**Table of elastic constant C12, lattice parameter a and transverse speed of sound, crystals with the fluorite structure**

All values below are calculated results, not measurements: elastic constant C12, lattice parameter a and transverse speed of sound of 6 crystals with the fluorite structure, obtained with PET-MAD-S 1.6 using UPET 0.3.1.

| crystal | C12 (GPa) | a (Å) | transverse speed of sound (km/s) |
|---|---|---|---|
| BaI2 | 12.68 | 8.2967 | 1.200 |
| MoH2 | 108.97 | 4.3931 | 3.834 |
| NiSi2 | 119.20 | 5.3697 | 4.170 |
| LaH2 | 32.35 | 5.6732 | 2.657 |
| SnH2 | 45.77 | 5.3398 | 1.467 |
| BiO2 | 37.40 | 5.4613 | 2.705 |

The highest elastic constant C12 in the table belongs to NiSi2 (119.20 GPa), the lowest to BaI2 (12.68 GPa). Lattice parameter a and elastic constant C12 run against each other here: a larger lattice parameter a mostly comes with a lower elastic constant C12. NiSi2 and MoH2 do not fit the tendency. The lattice parameter a of NiSi2 is larger (5.3697 Å against 4.3931 Å), while its elastic constant C12 is higher (119.20 GPa against 108.97 GPa). The lattice parameter a of NiSi2 (5.3697 Å) is close to that of BiO2 (5.4613 Å). Their elastic constant C12 values, 119.20 GPa and 37.40 GPa, are not.